**Table: band gaps of crystals that contain aluminium**

Entries: 9 crystals that contain aluminium. Columns: band gaps, as calculated with PBE+D3 in GPAW. Geometries come from an earlier relaxation with PBE. Only the mean atomic mass is not computed here. It is derived from the formula.

| crystal | mean atomic mass (u) | band gap (eV) |
|---|---|---|
| AlIn6Sb7 (Cm) | 112.02 | 0.0 |
| InAlSb2 (R3m) | 96.33 | 0.2 |
| Al4Ga4Sb5As3 (P3m1) | 76.27 | 0.0 |
| AlGaSe3 (C2/m) | 66.72 | 0.1 |
| Al2Ga3SbAs3P (Cm) | 64.06 | 0.5 |
| Al7As4P3 (C2) | 41.53 | 1.5 |
| Al2InP2N (I-4m2) | 40.79 | 0.3 |
| Al2Cu (antifluorite) | 39.17 | 0.0 |
| Al2PN (P3m1) | 24.74 | 0.0 |

Crystals that contain arsenic, 3 in all, show a mean band gap of 0.7 eV. For the others the mean is 0.1 eV. Knowing the band gap of a crystal here says little about its mean atomic mass. Some of these crystals exist only on paper, and the calculations do not tell which of them can be made.